Density and mean nearest-neighbour distance of crystals that contain titanium

The table below lists the density and mean nearest-neighbour distance of 18 crystals that contain titanium, calculated with PBE in CP2K. The mean atomic mass in the table is not a result of the calculations but follows directly from the formula.

| crystal | density (g/cm³) | mean nearest-neighbour distance (Å) | mean atomic mass (u) |
|---|---|---|---|
| ZrTiS4 (I-4m2) | 3.3 | 2.45 | 44.6 |
| TiSi3O8 (C2/m) | 4.1 | 1.80 | 21.7 |
| TiSi (Pnma) | 4.2 | 2.49 | 38.0 |
| SrCaTi2O6 (Imm2) | 4.4 | 2.03 | 31.9 |
| Ti3GeO8 (Cmmm) | 4.5 | 1.94 | 28.7 |
| Ti4Ge2SnC3 (P3m1) | 4.8 | 2.14 | 49.1 |
| TiMoSi4 (Amm2) | 4.9 | 2.50 | 42.7 |
| ZrTi3Se8 (C222) | 4.9 | 2.56 | 72.2 |
| BaSr2Ti3O9 (Cmmm) | 5.3 | 2.14 | 40.0 |
| Ti2TaNbSi8 (Amm2) | 5.6 | 2.52 | 49.5 |
| BaTiO3 (R3m) | 5.7 | 2.06 | 46.6 |
| Ti2SiGe3 (Pc) | 6.0 | 2.60 | 57.0 |
| TiSn3O8 (P2) | 6.1 | 2.01 | 44.3 |
| TiZnGa2 (P4/mmm) | 6.8 | 2.78 | 63.2 |
| TiTaAl2 (P4/mmm) | 7.2 | 2.82 | 70.7 |
| HfTi2TaSi4Ge4 (C222) | 7.5 | 2.61 | 71.5 |
| Ti3Hg (Cu3Au type) | 8.0 | 2.93 | 86.0 |
| TiIrSi (Pnma) | 10.1 | 2.49 | 89.4 |

The mean nearest-neighbour distance is largest for Ti3Hg, where it reaches 2.93 Å, and smallest for TiSi3O8, where it comes to 1.80 Å. We can see a general tendency here: where the mean atomic mass is higher, the mean nearest-neighbour distance is mostly larger as well. Looking closely, TiIrSi and TiZnGa2 do not fit the pattern. The mean atomic mass is 89.4 u for TiIrSi and 63.2 u for TiZnGa2, while the mean nearest-neighbour distance is 2.49 Å for TiIrSi and 2.78 Å for TiZnGa2, so the mean nearest-neighbour distance of TiIrSi is smaller.